The table below lists minimum optical phonon frequency and density for 10 crystals of space group I4/mmm, calculated with PET-OMat-S+D3(BJ) in UPET. Unlike the other columns, mean atomic mass follows from the formula alone.

| crystal | min. optical phonon at Γ (cm⁻¹) | mean atomic mass (u) | density (g/cm³) |
|---|---|---|---|
| Mg4ZnO5 | 131 | 24.3 | 4.25 |
| Sc2AlN3 | 120 | 26.5 | 4.23 |
| Sc4InN5 | 110 | 36.5 | 5.25 |
| Y2Sc3N5 | 105 | 38.3 | 5.05 |
| Sc3In2N5 | 95 | 43.5 | 6.09 |
| K5Sr2As3 | 39 | 59.5 | 2.84 |
| Na2La2BiCl5 | −36 | 71.0 | 3.46 |
| Hf4P4C | 19 | 94.4 | 6.79 |
| Bi2SeO2 | 61 | 105.8 | 9.57 |
| HgF | 40 | 109.8 | 9.55 |

The highest minimum optical phonon frequency in the table belongs to Mg4ZnO5 at 131 cm⁻¹, the lowest to Na2La2BiCl5 at −36 cm⁻¹. Crystals with a higher minimum optical phonon frequency mostly have a lower mean atomic mass. The tendency does not hold for HgF and Na2La2BiCl5. With minimum optical phonon frequency values of 40 cm⁻¹ and −36 cm⁻¹, the mean atomic mass of HgF is higher: 109.8 u against 71.0 u. The 4 entries that contain nitrogen have an average minimum optical phonon frequency of 108 cm⁻¹, compared with 42 cm⁻¹ for all other entries.

The table lists imaginary phonon frequencies as negative values. Any such value indicates that the structure, as given, is not stable.